Here we look at 9 crystals of space group P-42m that contain phosphorus. Their volume per atom and lattice parameter c were calculated in SevenNet with SevenNet-0, and the table below shows the results. Only the mean atomic mass stands apart here, as it is obtained from the formula and not from the calculations.

```
crystal     volume per atom (Å³)  c (Å)  mean atomic mass (u)
Mg2CdCu3P4                18.130   5.66                    48
MgCd2Cu3P4                18.594   5.71                    56
Al4SbAsP2                 23.279   5.75                    46
Ga4SbAsP2                 23.286   5.77                    67
Zn2CdP2                   20.644   6.01                    61
ZnCd2Sb2P4                25.783   6.02                    73
Zn2CdSb2P4                24.340   6.18                    68
In4SbAs2P                 30.430   6.20                    95
In4SbAsP2                 29.575   6.24                    90
```

- As a rule, though not without exceptions, the crystals whose lattice parameter c is larger are also those whose volume per atom is larger.
- Not every pair follows the trend. Compare Zn2CdP2 and Al4SbAsP2: the lattice parameter c is 6.01 Å for Zn2CdP2 and 5.75 Å for Al4SbAsP2, while the volume per atom is 20.644 Å³ and 23.279 Å³, so here the volume per atom is smaller for the crystal whose lattice parameter c is larger.
- The lattice parameter c is largest for In4SbAsP2, at 6.24 Å, and smallest for Mg2CdCu3P4, at 5.66 Å.